### Density, volume per atom and maximum atomic spin moment computed for a set of crystals that contain manganese

Below are the calculated density, volume per atom and maximum atomic spin moment of 9 crystals that contain manganese. The calculations used PBEsol as implemented in VASP. The mean atomic mass depends only on the formula of a crystal and is therefore not part of the calculated results.

| crystal | density (g/cm³) | volume per atom (Å³) | mean atomic mass (u) | max. spin moment of an atom (μB) |
|---|---|---|---|---|
| Mn2ZnO4 (I4_1/a) | 5.346 | 10.6 | 34 | 3.610 |
| Ti2MnPdO6 (R3) | 5.504 | 10.7 | 35 | 4.004 |
| MnGaCu2Se4 (I-4) | 5.525 | 21.3 | 71 | 3.816 |
| PrMnCoSi2 (I-4m2) | 6.987 | 14.8 | 62 | 0.577 |
| Mn3Si (P6_3/mmc) | 7.323 | 10.9 | 48 | 1.307 |
| Mn3Ni2AgP3 (Amm2) | 7.459 | 11.9 | 54 | 2.253 |
| MnCo2Pd5 (Pm) | 10.806 | 13.5 | 88 | 3.628 |
| TaMn2 (P6_3/mmc) | 12.703 | 12.7 | 97 | 0.209 |
| MnGa4Ir3 (Im-3m) | 14.068 | 13.4 | 114 | 1.260 |

The density ranges from 5.346 g/cm³ for Mn2ZnO4 to 14.068 g/cm³ for MnGa4Ir3. There is a general tendency for a higher mean atomic mass to go with a higher density. The comparison of MnGaCu2Se4 with Mn3Si runs against the tendency: the mean atomic mass of MnGaCu2Se4 is higher (71 u against 48 u), whereas its density is lower (5.525 g/cm³ against 7.323 g/cm³). Density equals mean atomic mass over volume per atom. The atoms of MnGaCu2Se4 are heavier than those of Mn3Si, but they also take up more room, 21.3 Å³ compared with 10.9 Å³, and this is what makes MnGaCu2Se4 the less dense crystal.